This covers 7 crystals that contain potassium. For each one the table gives mean nearest-neighbour distance, maximum atomic spin moment and degree of spin polarisation near the Fermi level, calculated with PBEsol in GPAW.

| crystal | mean nearest-neighbour distance (Å) | max. spin moment of an atom (μB) | degree of spin polarisation (%) |
|---|---|---|---|
| K4CuP2 (R-3m) | 2.804 | 0.2 | 46.9 |
| KTiSe2 (R3m) | 2.744 | 0.6 | 35.8 |
| K2OsBr2Cl4 (Imm2) | 2.608 | 1.3 | 97.8 |
| K2MoCl6 (Fm-3m) | 2.600 | 1.6 | 100.0 |
| K2CoAgF6 (Fm-3m) | 2.174 | 2.5 | 71.1 |
| K2CoF4 (I4/mmm) | 2.184 | 2.6 | 100.0 |
| KCrF3 (cubic perovskite) | 2.232 | 3.5 | 100.0 |

Maximum atomic spin moment and mean nearest-neighbour distance tend to go opposite ways. Where the maximum atomic spin moment is larger, the mean nearest-neighbour distance is usually smaller. K2CoAgF6 and KCrF3 are a counterexample. With 3.5 μB against 2.5 μB, KCrF3 has the larger maximum atomic spin moment. But its mean nearest-neighbour distance is larger: 2.232 Å, against 2.174 Å for K2CoAgF6. K2CoAgF6 has the smallest mean nearest-neighbour distance here, 2.174 Å. At the other end is K4CuP2, with 2.804 Å.